### Results for crystals that contain oxygen: band gap on the k-point mesh and net spin moment per atom

Listed below are 11 crystals that contain oxygen together with their band gap on the k-point mesh and net spin moment per atom, as obtained from calculations with r2SCAN in VASP. All calculations used structures that had previously been relaxed with PBE+U. Gaps under 0.1 eV are given as zero. Mean atomic masses are also listed. They follow from the formula of each crystal rather than from the calculations. It should be kept in mind that not every crystal considered here is known to be synthesisable. Some exist only as calculated structures.

| crystal | structure | gap on the k-point mesh (eV) | mean atomic mass (u) | net moment per atom (μB) |
|---|---|---|---|---|
| Ba5Cr2BiO10 | I4/mmm | 0.0 | 64.42 | 0.278 |
| Lu2Ni2O5 | Pbam | 1.6 | 60.81 | 0.000 |
| K2VW5O18 | Cmmm | 0.0 | 51.40 | 0.032 |
| BaSr2VO5 | I4/mcm | 0.0 | 49.28 | 0.000 |
| BaYFe3O7 | Cmm2 | 2.0 | 42.15 | 0.417 |
| V4PbO8 | C2/m | 0.0 | 41.46 | 0.135 |
| BaCoC2O6 | C2/m | 1.6 | 31.63 | 0.000 |
| Ca2Cr2GeO7 | P-42_1m | 0.8 | 30.73 | 0.500 |
| LiMnGe2O6 | C222 | 1.7 | 30.31 | 0.000 |
| Ni2CuP2O8 | P2_1/c | 1.3 | 28.53 | 0.231 |
| CaV2Al2O7 | C2/c | 1.5 | 25.66 | 0.000 |

Taken as a group, the 4 crystals that contain vanadium have a mean net spin moment per atom of 0.042 μB, against 0.204 μB for the rest of the table. Comparing the columns for net spin moment per atom and band gap on the k-point mesh reveals no consistent trend.